Crystals of space group P-3m1 and their calculated effective electron mass and mean nearest-neighbour distance

Listed below are 15 crystals of space group P-3m1 together with their effective electron mass and mean nearest-neighbour distance. These quantities were computed at the PBEsol level, and Quantum ESPRESSO 7.5 was used for all calculations.

```
crystal	electron mass (mₑ)	mean nearest-neighbour distance (Å)
Sc2InN3	0.52	2.2458
SrCa2Te3	0.33	3.1792
SrCa2F6	0.53	2.3488
GaIn3Cu4O8	0.50	1.9043
K2BaS2	0.32	3.0759
ScGa3O6	0.30	1.9578
Al2GaN3	0.35	2.0434
CaCd2P2	0.11	2.6712
ScGaCu2O4	0.48	1.8816
Ca3P2	0.59	2.8598
Ba3SeS2	0.41	3.1947
SrZn2P2	0.32	2.5480
SrCa2S3	0.40	2.8553
ZnCd2F6	0.37	2.2078
Pb3Te2Se	0.12	3.1381
```

When the mean nearest-neighbour distance is compared with the effective electron mass, no clear pattern emerges. The smallest mean nearest-neighbour distance is obtained for ScGaCu2O4, with 1.8816 Å, and the largest for Ba3SeS2, with 3.1947 Å.